## Computed density, effective electron mass and mean nearest-neighbour distance for crystals that contain oxygen

The table we put together listed the density, effective electron mass and mean nearest-neighbour distance of 18 crystals that contain oxygen, all calculated with PBE in GPAW.

```
crystal                 density (g/cm³)  electron mass (mₑ)  mean nearest-neighbour distance (Å)
CO2 (P4_12_12)                    3.127                1.01                                 1.38
HfSi2O6 (C222)                    3.486                0.58                                 1.67
SiGeO4 (P321)                     2.632                0.57                                 1.69
ZrSiN2O (Cm)                      3.714                1.28                                 1.79
TiSi2SnO8 (Pm)                    4.949                1.02                                 1.86
FeAsO3 (R3m)                      4.429                4.44                                 1.87
TiGe3O8 (Cmmm)                    5.235                0.20                                 1.90
Zr2SiPbO8 (I-4)                   6.669                0.84                                 1.91
TiGe2SnO6 (Amm2)                  5.106                0.66                                 1.92
CaCu2O2 (I4_1/amd)                4.847                0.26                                 1.95
HfAl2GeO6 (P4/mmm)                6.651                0.43                                 1.98
AlGaIn2O6 (R3)                    6.344                0.21                                 1.99
BaNbAsO6 (P312)                   4.881                0.67                                 1.99
SrCaTi2O6 (P4/mmm)                4.419                0.58                                 2.11
Ba3Nb2CdO9 (P-3m1)                6.349                1.08                                 2.19
ZrHf2O6 (P-3m1)                   9.095                1.00                                 2.21
Ba4Zr2Hf2S11O (I4/mmm)            4.892                0.25                                 2.59
CsBiO2 (R-3m)                     7.516                0.34                                 2.63
```

For density, the range ran from 2.632 g/cm³ for SiGeO4 up to 9.095 g/cm³ for ZrHf2O6. On the whole, mean nearest-neighbour distance and density moved together here. Where the mean nearest-neighbour distance was larger, the density was mostly higher. One exception was SrCaTi2O6 against TiGe3O8. SrCaTi2O6 had the larger mean nearest-neighbour distance (2.11 Å against 1.90 Å), yet its density was lower, 4.419 g/cm³ against 5.235 g/cm³. Another case like that was Ba4Zr2Hf2S11O versus Zr2SiPbO8. The mean nearest-neighbour distance of Ba4Zr2Hf2S11O came out at 2.59 Å and that of Zr2SiPbO8 at 1.91 Å, so Ba4Zr2Hf2S11O was ahead there, but the density of Ba4Zr2Hf2S11O was lower at 4.892 g/cm³, compared with 6.669 g/cm³ for Zr2SiPbO8. We kept in mind that PBE usually overestimates volumes slightly, so its densities run slightly low.